The table lists the densities of states near the Fermi level of 13 crystals that contain gold, calculated with AM05 in VASP. Structural relaxation was performed with PBEsol before the property calculations. Mean atomic masses are derived from the formulae and do not result from the calculations.

```
crystal            mean atomic mass (u)  DOS within 0.2 eV of the Fermi level (states/eV per atom)
Fe6AuPt (P4/mmm)                     91                                                      1.005
AuSi2Sb2 (C2/c)                      99                                                      0.285
Cu2AuSn (Cmcm)                      111                                                      0.272
Nb3Au (Pm-3n)                       119                                                      1.392
CuAuHg2Si2 (F222)                   120                                                      0.360
Ni3Au3Sn2 (P-6m2)                   126                                                      0.583
Cu3Au3Sn2 (P-6m2)                   127                                                      0.275
Au5Br4F (I4/mmm)                    132                                                      0.347
In2AuSb2 (C2/c)                     134                                                      0.382
AgAuSn2 (Pmma)                      136                                                      0.341
Au3Sn2Sb2 (Cm)                      153                                                      0.405
CdAu3Sn (P3m1)                      164                                                      0.288
Au8S (Immm)                         179                                                      0.335
```

Nb3Au has the highest density of states near the Fermi level in the table (1.392 states/eV per atom), and Cu2AuSn has the lowest density of states near the Fermi level (0.272 states/eV per atom). The data give no consistent trend linking density of states near the Fermi level to mean atomic mass. Mean atomic mass is almost the same for Nb3Au and CuAuHg2Si2 (119 u, 120 u), whereas their density of states near the Fermi level values are 1.392 states/eV per atom and 0.360 states/eV per atom.